Shear modulus and minimum optical phonon frequency of crystals that contain germanium, calculated values

Calculated shear modulus and minimum optical phonon frequency of 13 crystals that contain germanium are collected in the table. All values were obtained with PET-OMat-S in UPET 0.3.1.

\begin{tabular}{lrrr}
\hline
crystal & structure & shear modulus (GPa) & min. optical phonon at Γ (cm⁻¹) \\
\hline
Au2GeSe3 & Imm2 & 13.92 & 22.3 \\
Ge12SnPb3 & Pm & 26.68 & 25.1 \\
Ge5TeSe2S2 & R-3m & 27.25 & -122.4 \\
BaCuGe3 & I4mm & 28.27 & 90.4 \\
Si2Ge5Sn5 & Cm & 30.39 & 32.7 \\
Ti2V2Si3Ge & Pmmm & 49.43 & 22.5 \\
LaMnCrGe2 & I-4m2 & 52.61 & 118.0 \\
Ti3WSi2Ge2 & Pm & 57.22 & 96.3 \\
ThRu2Ge2 & I4/mmm & 69.69 & 81.0 \\
IrRuSiGe & Pmn2\_1 & 90.56 & 88.9 \\
Co3RuSi3Ge & R3 & 94.33 & 144.2 \\
Ge7C5 & R3 & 98.83 & 106.1 \\
ZrWSi2Ge2 & C2 & 103.40 & 102.4 \\
\hline
\end{tabular}

The highest shear modulus in the set belongs to ZrWSi2Ge2, at 103.40 GPa, while Au2GeSe3 has the lowest shear modulus, at 13.92 GPa. Crystals with a higher shear modulus tend to have a higher minimum optical phonon frequency as well. The trend does not hold for IrRuSiGe and LaMnCrGe2. Although the shear modulus of IrRuSiGe is higher (90.56 GPa compared with 52.61 GPa), its minimum optical phonon frequency is lower, at 88.9 cm⁻¹ against 118.0 cm⁻¹. For the 3 crystals that contain ruthenium, the mean shear modulus is 84.86 GPa. The remaining crystals average 48.80 GPa. Any negative frequency in the phonon table corresponds to an imaginary mode. Such a mode means that the structure is not stable as given.